**Crystals that contain sodium: volume per atom and maximum zone-centre phonon frequency without LO shift**

For 12 crystals that contain sodium, volume per atom and maximum zone-centre phonon frequency without LO shift were calculated with MACE-MPA-0 in MACE and are tabulated below.

```
crystal                    volume per atom (Å³)  max. phonon at Γ, no LO shift (cm⁻¹)
NaZr2BiO6 (Fm-3m)                         14.41                                834.12
NaAgGeO3 (Pmm2)                           14.93                                800.90
Na2NbAgO4 (P-6m2)                         14.54                                762.21
Na2ScInO4 (P-3m1)                         15.17                                583.99
NaLaNi2O4 (Amm2)                          14.13                                560.95
NaMnF3 (cubic perovskite)                 14.93                                460.17
NaScO2 (I4_1/amd)                         11.71                                452.12
NaCrSe2 (R-3m)                            21.27                                243.37
NaLaTi2Se6 (Amm2)                         25.49                                229.27
Na2MnCoAs2 (P-4m2)                        18.58                                223.41
Na2Au (I4/mcm)                            26.04                                152.46
NaAg4Br5 (C2/m)                           25.57                                143.42
```

The maximum zone-centre phonon frequency without LO shift is highest for NaZr2BiO6, at 834.12 cm⁻¹, and lowest for NaAg4Br5, at 143.42 cm⁻¹. Crystals with a higher maximum zone-centre phonon frequency without LO shift mostly have a smaller volume per atom.

An exception is NaAgGeO3: its maximum zone-centre phonon frequency without LO shift is higher than that of NaScO2 (800.90 cm⁻¹ against 452.12 cm⁻¹), yet its volume per atom is larger (14.93 Å³ against 11.71 Å³). The mean maximum zone-centre phonon frequency without LO shift is 665.72 cm⁻¹ for the 6 crystals that contain oxygen and 242.02 cm⁻¹ for all others.